## Results for point defects in crystals that contain tin: change in volume per atom and density of states near the Fermi level

Below are the change in volume per atom and density of states near the Fermi level of 16 point defects in crystals that contain tin. All values come from PBEsol calculations run in the unnamed code.

| crystal | crystal structure | defect | change in volume (%) | DOS within 0.4 eV of the Fermi level (states/eV per atom) |
|---|---|---|---|---|
| Si5Sn | P-3m1 | B-doped, cell of 36 atoms | -2.39 | 0.086 |
| Si2Ge2SnC | Cm | Al-doped, cell of 36 atoms | -1.74 | 0.173 |
| NiCu2SnSe4 | I-4 | Ga-doped, cell of 32 atoms | -1.57 | 0.610 |
| Nb4Sn3 | I4/mmm | Ga-doped, cell of 35 atoms | -0.85 | 0.567 |
| Ag5HgSn2 | Pm | As-doped, cell of 32 atoms | -0.74 | 0.271 |
| Ag4SnBi | F-43m | Sb-doped, cell of 24 atoms | -0.52 | 0.320 |
| MnCo2Sn | Heusler | Fe-doped, cell of 32 atoms | -0.13 | 0.523 |
| Ge3Sn5 | P-43m | Al-doped, cell of 32 atoms | -0.01 | 0.118 |
| Re3SnTe4S4 | R3m | P-doped, cell of 48 atoms | 0.02 | 0.417 |
| VCo2Sn | Heusler | Sb-doped, cell of 32 atoms | 0.07 | 1.087 |
| SiSn | Ama2 | Ge-doped, cell of 32 atoms | 0.30 | 0.404 |
| AuPdSn8 | C222 | Bi-doped, cell of 30 atoms | 0.63 | 0.404 |
| Au2PdSn3 | P-3m1 | 16.7% Zn | 0.75 | 0.377 |
| Si2GeSnC2 | P3m1 | B-doped, cell of 36 atoms | 0.93 | 0.101 |
| GeSn | P3m1 | 6.25% Bi | 1.21 | 0.193 |
| GeSn3C2 | P3m1 | 25% N | 1.34 | 0.253 |

No consistent trend links the density of states near the Fermi level to the change in volume per atom across these crystals. Sb-doped VCo2Sn shows the highest density of states near the Fermi level in the table (1.087 states/eV per atom). The lowest density of states near the Fermi level belongs to B-doped Si5Sn (0.086 states/eV per atom). Splitting the table, the 5 crystals that contain germanium give a mean density of states near the Fermi level of 0.168 states/eV per atom and the others a mean of 0.461 states/eV per atom.